Listed below are the work function and maximum atomic spin moment of 9 sheets that contain chromium, as obtained from calculations at the PBE+D3(BJ) level with GPAW 26.7.0.

| crystal | form | work function (eV) | max. spin moment of an atom (μB) |
|---|---|---|---|
| NbCrS4 | single layer | 5.9 | 0.767 |
| CrCo3O8 | single layer | 7.5 | 1.325 |
| CrNiO4 | single layer | 7.2 | 1.813 |
| VCrS4 | 2 layers | 5.6 | 1.838 |
| Cr2SeS2 | parallel, S over S | 5.0 | 2.161 |
| CrWGe2Te6 | single layer | 4.5 | 2.769 |
| Mn3CrO8 | single layer | 7.1 | 2.816 |
| CrMoGe2Te6 | 2 layers | 4.8 | 2.852 |
| CrI2 | 4 layers | 4.4 | 3.440 |

An inverse relation between maximum atomic spin moment and work function is apparent. Crystals whose maximum atomic spin moment is larger generally have a smaller work function, though not in every case. An exception is CrNiO4. Its maximum atomic spin moment (1.813 μB) is larger than that of NbCrS4 (0.767 μB), yet its work function, 7.2 eV, is larger than the 5.9 eV of NbCrS4.